**Minimum optical phonon frequency and mean nearest-neighbour distance of crystals of space group I-4m2**

This table presents the minimum optical phonon frequency and mean nearest-neighbour distance of 10 crystals of space group I-4m2. The values were computed with PET-MAD-S 1.6+D3(BJ) using UPET 0.3.1.

| crystal | min. optical phonon at Γ (cm⁻¹) | mean nearest-neighbour distance (Å) |
|---|---|---|
| MgScTe2I | -60 | 2.83 |
| Al2InBi3 | 38 | 2.77 |
| ZnCd4Te4Se | 29 | 2.72 |
| Al2InSb3 | 45 | 2.69 |
| Mg3Te2Se | 53 | 2.68 |
| Mg3Te2S | 53 | 2.63 |
| Al2InAs3 | 67 | 2.48 |
| Al2InP3 | 88 | 2.40 |
| Zn7Se2S5 | 49 | 2.34 |
| Zn2CdO3 | 78 | 2.00 |

Of all the entries, Al2InP3 shows the highest minimum optical phonon frequency (88 cm⁻¹) and MgScTe2I the lowest (-60 cm⁻¹). A higher minimum optical phonon frequency is usually accompanied by a smaller mean nearest-neighbour distance in this table. Not every pair follows the trend. Al2InAs3, whose minimum optical phonon frequency is higher than that of Zn7Se2S5 (67 cm⁻¹ versus 49 cm⁻¹), has a mean nearest-neighbour distance of 2.48 Å, which is larger than the 2.34 Å found for Zn7Se2S5. In the series Al2InP3 88 cm⁻¹, Al2InAs3 67 cm⁻¹, Al2InSb3 45 cm⁻¹, Al2InBi3 38 cm⁻¹, where a single element is replaced by the next one down its group, the minimum optical phonon frequency decreases at every step. The negative entries among the phonon frequencies represent imaginary modes, and a structure that has them is not stable in the form for which they were computed.